The table lists 12 crystals that contain aluminium together with their density and volume per atom, as calculated with PBE in VASP 6.6.1.

```
crystal,structure,density (g/cm³),volume per atom (Å³)
Na2Al,R-3m,1.51,26.8
AlP5,P-62m,1.62,31.1
BeAlS3,P6/mmm,2.11,20.8
RbAl3,I4/mmm,2.85,24.2
TiAl5,P6/mmm,2.90,17.4
ScAl3N4,Pmn2_1,3.28,11.5
TiAl,P1,3.76,16.5
NbAl2N3,P-3m1,4.67,11.2
Ba3AlN3,P6_3/m,4.68,24.4
GaAl3N4,Cmmm,4.90,8.8
AlCo,P4/mmm,6.15,11.6
AlNi2,P-6m2,6.43,12.4
```

On the whole, the volume per atom goes down as the density goes up, although some crystals may not fit the trend. A case that breaks the pattern is Ba3AlN3 next to TiAl5. Its density is higher, 4.68 g/cm³ compared with 2.90 g/cm³, and still its volume per atom is larger, 24.4 Å³ compared with 17.4 Å³. Ba3AlN3 has the larger volume per atom, yet it is the denser of the two. The reason is that its atoms are heavier on average, 68.71 u against 30.46 u for TiAl5. Since density is the mean atomic mass divided by the volume per atom, that accounts for it. NbAl2N3 and Ba3AlN3 have almost the same density (4.67 g/cm³ and 4.68 g/cm³), but their volume per atom differs clearly, 11.2 Å³ against 24.4 Å³.